## Calculated density and mean nearest-neighbour distance for crystals of four elements

For this part of the report we calculated the density and mean nearest-neighbour distance of 16 crystals of four elements using MACE-MPA-0 in MACE, and the results are collected in the table.

\begin{tabular}{lrrr}
\hline
crystal & structure & density (g/cm³) & mean nearest-neighbour distance (Å) \\
\hline
Cs2CoNiCl6 & P-3m1 & 3.485 & 2.67 \\
Na3SbSeS3 & R3m & 3.031 & 2.62 \\
Co2Cu4PdPt & P4mm & 10.957 & 2.56 \\
TaNbCo3Cu3 & P-6m2 & 10.571 & 2.54 \\
TaWMoP3 & P3m1 & 10.499 & 2.45 \\
YZnAsO & P4/nmm & 5.860 & 2.41 \\
HfNb3WC5 & R3m & 10.209 & 2.24 \\
TaMoCN & Pmm2 & 11.798 & 2.20 \\
KZn4BiO3 & P-6m2 & 5.327 & 2.17 \\
LaYSc2O6 & R3 & 4.631 & 2.16 \\
Sr2VInO6 & P4/mmm & 5.441 & 2.12 \\
LaFe2AsN & Cmcm & 7.802 & 2.10 \\
Mn3Ga2Fe3C2 & P-4m2 & 7.356 & 2.06 \\
Zr2SiSnO8 & Amm2 & 5.597 & 1.94 \\
MgZnSi2N4 & P2\_1 & 3.897 & 1.83 \\
ZrSi2Ge3N8 & Pm & 4.435 & 1.80 \\
\hline
\end{tabular}

We looked for a link between the density and the mean nearest-neighbour distance, but in this table there is no clear one. Of all the crystals in the table, Cs2CoNiCl6 has the largest mean nearest-neighbour distance (2.67 Å) and ZrSi2Ge3N8 the smallest (1.80 Å).

These results do not tell us if all the crystals can be made in practice. Some of them have only been described on paper.